Values of maximum atomic spin moment, volume per atom, degree of spin polarisation near the Fermi level and density for 15 crystals of space group P4/mmm. They were calculated in VASP 6.6.1 with PBE.

```
crystal,max. spin moment of an atom (μB),volume per atom (Å³),degree of spin polarisation (%),density (g/cm³)
Ba2VAlSe6,0.99,25.7,49,5.34
AgPtRu4,0.65,18.4,11,10.63
Ti6PdPt,0.72,16.2,10,7.55
LaFeSO2,2.82,14.4,59,5.95
TiNb3Co4,1.32,14.3,39,8.19
NbFePb2O6,3.48,13.0,49,8.39
KScFe2O4,2.82,12.9,57,4.19
Co2IrRu,0.87,12.4,7,13.76
TaCo6Mo,0.27,11.7,9,11.15
BaCaFe2O6,2.96,11.7,26,5.48
KTi2FeO6,3.81,11.6,93,4.10
Fe7Ni,2.69,11.6,17,8.07
Mn6AlGaC2,1.71,11.0,41,6.78
Co7Cu,1.66,11.0,73,8.97
MnFe2Co3,2.39,10.9,21,8.70
```

The maximum atomic spin moment of KTi2FeO6 is 3.81 μB, the largest here. The maximum atomic spin moment of TaCo6Mo is 0.27 μB, the smallest here. The maximum atomic spin moment follows the degree of spin polarisation near the Fermi level in most cases. A higher degree of spin polarisation near the Fermi level tends to mean a larger maximum atomic spin moment. Co7Cu goes against this: its degree of spin polarisation near the Fermi level is higher than that of BaCaFe2O6 (73 % against 26 %), yet its maximum atomic spin moment is smaller (1.66 μB against 2.96 μB). Ba2VAlSe6 and Fe7Ni do not follow the trend either. The degree of spin polarisation near the Fermi level of Ba2VAlSe6 (49 %) is higher than that of Fe7Ni (17 %), but the maximum atomic spin moment of Ba2VAlSe6 (0.99 μB) is smaller than the maximum atomic spin moment of Fe7Ni (2.69 μB). Crystals that contain iron number 7. On average their maximum atomic spin moment is 3.00 μB. For the remaining crystals it is 1.02 μB.